## Calculated mean nearest-neighbour distance, longitudinal speed of sound, Young's modulus and Debye temperature for crystals of space group Pm-3m

In this section we look at 17 crystals of space group Pm-3m, whose mean nearest-neighbour distance, longitudinal speed of sound, Young's modulus and Debye temperature were calculated with PBEsol in SIESTA and are given in the table below.

| crystal | mean nearest-neighbour distance (Å) | longitudinal speed of sound (km/s) | Young's modulus (GPa) | elastic Debye temperature (K) |
|---|---|---|---|---|
| KAg3Br4 | 2.935 | 3.04 | 26.72 | 150.4 |
| La3InSi | 3.039 | 3.68 | 57.44 | 209.7 |
| K3IO | 2.851 | 3.71 | 35.79 | 238.2 |
| CsK3F4 | 2.746 | 4.22 | 43.83 | 275.3 |
| La3InC | 2.810 | 4.23 | 97.61 | 268.3 |
| Li8Te3S | 2.639 | 4.25 | 50.20 | 308.6 |
| Pt4SeS3 | 2.527 | 4.28 | 107.85 | 236.3 |
| Cd3SnS4 | 2.749 | 4.67 | 96.32 | 305.3 |
| Ca3PbF8 | 2.389 | 5.31 | 90.84 | 374.2 |
| Ca3GeO | 2.535 | 6.25 | 123.33 | 473.6 |
| ScIn3N4 | 2.319 | 6.51 | 263.91 | 538.5 |
| Hf3MoC4 | 2.267 | 6.71 | 484.27 | 590.4 |
| Mg3ZnS4 | 2.583 | 7.01 | 137.70 | 534.4 |
| Ca3SiO | 2.525 | 7.25 | 130.75 | 547.3 |
| Ca3CO | 2.424 | 7.32 | 134.08 | 568.3 |
| TiCr3N4 | 2.067 | 8.86 | 402.04 | 821.2 |
| CaB6 | 1.871 | 10.19 | 195.99 | 857.9 |

In the table, CaB6 has the highest Debye temperature and KAg3Br4 the lowest, with values of 857.9 K and 150.4 K respectively. On the whole, crystals with a higher longitudinal speed of sound also tend to have a higher Debye temperature, although the trend is not without exceptions.

Looking closely, Pt4SeS3 and CsK3F4 do not fit the pattern. The longitudinal speed of sound is 4.28 km/s for Pt4SeS3 and 4.22 km/s for CsK3F4, while the Debye temperature is 236.3 K for Pt4SeS3 and 275.3 K for CsK3F4, so the Debye temperature of Pt4SeS3 is lower. A further exception appears when we compare Ca3SiO with Hf3MoC4. Although Ca3SiO has a higher longitudinal speed of sound than Hf3MoC4, 7.25 km/s as opposed to 6.71 km/s, its Debye temperature is lower, at 547.3 K compared with 590.4 K. In the series Ca3CO 568.3 K, Ca3SiO 547.3 K, Ca3GeO 473.6 K, only one element changes, moving down a group of the periodic table, and the Debye temperature falls at every step.